Point defects in crystals that contain oxygen: outward shift of the neighbours, maximum shift of a host atom and defect formation energy

Here the outward shift of the neighbours, maximum shift of a host atom and defect formation energy of 11 point defects in crystals that contain oxygen are shown. Each value was calculated in UPET 0.3.1, with PET-OMAD-S as the method.

```
crystal        crystal structure                                            defect  mean outward shift of neighbours (Å)  max. shift of a host atom (Å)  defect formation energy (eV)
La2BiO2                   I4/mmm                      La vacancy, cell of 24 atoms                                 0.173                            0.4                           6.5
HfWSi4Sn2O16               P-4m2  W-on-Si antisite (site 2 of 3), cell of 24 atoms                                 0.189                            0.7                           5.2
Ba2CaNb4PbO12             I4/mmm               Pb-on-Ba antisite, cell of 40 atoms                                -0.015                            0.4                           4.3
MgCdSn2O6                     R3               Cd-on-Mg antisite, cell of 40 atoms                                 0.107                            0.2                           3.6
SnPbO3          cubic perovskite                      Pb vacancy, cell of 39 atoms                                 0.142                            0.1                           3.5
MgTi2O4                   spinel                      Ti vacancy, cell of 27 atoms                                 0.169                            0.3                           1.8
TiO2                    P6_3/mmc         O vacancy (site 1 of 2), cell of 35 atoms                                -0.113                            0.2                           1.5
SiO2                      P6_322         O vacancy (site 1 of 2), cell of 35 atoms                                -0.317                            0.6                           0.9
TaAgO3                      R-3c               Ta-on-Ag antisite, cell of 30 atoms                                -0.309                            0.6                           0.1
WMoO6                       P4mm                W-on-Mo antisite, cell of 32 atoms                                 0.008                            0.0                          -0.9
Ba2LaTaCu2O8              P4/mmm               Ta-on-Cu antisite, cell of 28 atoms                                -0.054                            0.3                          -5.1
```

When the crystals are compared in pairs, the one with the larger outward shift of the neighbours usually also has the higher defect formation energy. The trend does not hold everywhere. Compared with the Pb-on-Ba antisite in Ba2CaNb4PbO12, the Ti vacancy in MgTi2O4 has a larger outward shift of the neighbours (0.169 Å against -0.015 Å), but its defect formation energy is lower (1.8 eV against 4.3 eV). For the W-on-Si antisite in HfWSi4Sn2O16, the outward shift of the neighbours is largest in the table, at 0.189 Å. For the O vacancy in SiO2, it is smallest, at -0.317 Å. When the mean outward shift of the neighbours is taken separately, 0.146 Å is obtained for the 3 crystals that contain tin and -0.057 Å for the others.

All defects considered here are neutral. Their energies refer to atoms exchanged with the pure elements.